### Crystals that contain bismuth and their calculated Poisson's ratio and bulk modulus

For 12 crystals that contain bismuth we calculated the Poisson's ratio and bulk modulus with MACE-MPA-0, using MACE 0.3.16, and the results are collected in the table below.

| crystal | structure | Poisson's ratio | bulk modulus (GPa) |
|---|---|---|---|
| Na2BiSbO4 | C2 | 0.2503 | 37.34 |
| Sr2VBiO6 | P4/mmm | 0.2854 | 123.32 |
| Co3Bi2P2 | C2/m | 0.2876 | 59.28 |
| Ni2SnBi | P-3m1 | 0.2961 | 90.88 |
| Co3Bi2Te2 | C2/m | 0.2987 | 31.81 |
| Na6BiAs | P4/mmm | 0.3019 | 20.94 |
| In3BiO6 | R3 | 0.3304 | 131.97 |
| AlGa3Bi3P | Pmm2 | 0.3392 | 47.02 |
| NaRu2BiO6 | R3 | 0.3464 | 122.67 |
| NaBi3 | Cu3Au type | 0.3621 | 41.74 |
| Sr2HgBi2 | Ibam | 0.3705 | 31.39 |
| RhBiSO2 | P4mm | 0.3995 | 97.34 |

We see no clear connection between the bulk modulus and the Poisson's ratio among these crystals. The Poisson's ratio is highest for RhBiSO2 (0.3995) and lowest for Na2BiSbO4 (0.2503).